Crystals that contain platinum and their minimum optical phonon frequency and elastic constant C44

The following table gathers calculated minimum optical phonon frequency and elastic constant C44 for 10 crystals that contain platinum. The calculations were performed in UPET 0.3.1 at the PET-MAD-S 1.6 level.

```
crystal      structure  min. optical phonon at Γ (cm⁻¹)  C44 (GPa)
Hf4PdPt3Ge4      P-43m                               88       75.0
Pt4Ru           I4/mmm                               56       67.3
Ti2AlPt           P3m1                               88       54.4
Al6CuPt2         P-3m1                               69       42.5
La3Pt3As4        I-43d                               48       38.2
HfTaZnPt          P4mm                               78       35.7
Nb6PtRh         P4/mmm                               31       24.1
Pt5PbSb         P4/mmm                               50       21.9
PdPt4             R-3m                               30       21.5
K4PdPt            R-3m                               39        8.6
```

No crystal in the table exceeds Hf4PdPt3Ge4 in elastic constant C44 (75.0 GPa), and none falls below K4PdPt (8.6 GPa). On the whole, crystals with a higher elastic constant C44 also have a higher minimum optical phonon frequency, though the tendency is not without exceptions. Compare Pt4Ru with HfTaZnPt. With 67.3 GPa against 35.7 GPa, Pt4Ru has a higher elastic constant C44, yet its minimum optical phonon frequency of 56 cm⁻¹ is lower than the 78 cm⁻¹ of HfTaZnPt.